For 11 crystals that contain sulfur, the band gaps were calculated with HSE06@PBE, using GPAW, and are listed below. All calculations start from structures relaxed earlier with r2SCAN+rVV10. The column of mean atomic mass is derived from the formula alone.

| crystal | structure | band gap (eV) | mean atomic mass (u) |
|---|---|---|---|
| Mo4Te5Se2S | Cm | 0.9 | 101 |
| Ge4Se3S | Pm | 1.4 | 70 |
| Ge2SeS | P1 | 1.6 | 64 |
| SnPbSeS | Amm2 | 1.0 | 109 |
| Mo4Te4Se3S | Cm | 1.0 | 97 |
| Sn4Te2SeS | Pm | 0.5 | 105 |
| Sn2SeS | Pmc2_1 | 0.8 | 87 |
| SnSeS | P6_3mc | 1.4 | 77 |
| Ge2SeS | Pm | 1.6 | 64 |
| HfPt2SnS8 | P2/m | 1.5 | 79 |
| ZrHf2Se5S | P3m1 | 1.2 | 97 |

The mean band gap is 0.8 eV among the 3 crystals that contain tellurium and 1.3 eV among the others. The mean atomic mass and the band gap tend to move in opposite directions: where the mean atomic mass is higher, the band gap is mostly smaller. Compared with Sn2SeS, SnPbSeS has a higher mean atomic mass (109 u against 87 u) but a band gap that is larger (1.0 eV against 0.8 eV). This pair runs against the tendency.